Using GPAW with local orbitals at the PBE level, I obtained the minimum direct gap, ionisation energy, electron affinity and surface energy for 9 films that contain magnesium, as tabulated below.

```
crystal,crystal structure,film,minimum direct gap (eV),ionisation energy (eV),electron affinity (eV),surface energy (J/m²)
MgZnO2(11-20),P3m1,8.2 Å,2.05,5.811,3.762,1.3
MgSiO3(100),C2/m,10.4 Å,2.90,6.523,3.642,1.1
Mg4SiGe(11-20),R-3m,4.5 Å,0.39,3.742,3.351,0.7
CaMg2Bi2(11-20),P-3m1,7.2 Å,0.40,4.249,3.845,0.6
Mg2SeS(11-20),P3m1,12.5 Å,2.93,6.416,3.488,0.5
MgSnPb4S6(110),P2/m,7.2 Å,1.50,5.009,3.607,0.4
MgCdSeS(11-20),P3m1,8.4 Å,2.14,6.127,3.986,0.4
Mg2PBr(11-20),R3m,4.2 Å,2.28,5.401,3.455,0.3
Mg2AsI(11-20),R3m,8.8 Å,1.43,5.115,3.798,0.3
```

I find no clear relation between the electron affinity and the ionisation energy in this set. I find the largest electron affinity for MgCdSeS(11-20) and the smallest for Mg4SiGe(11-20), at 3.986 eV and 3.351 eV respectively.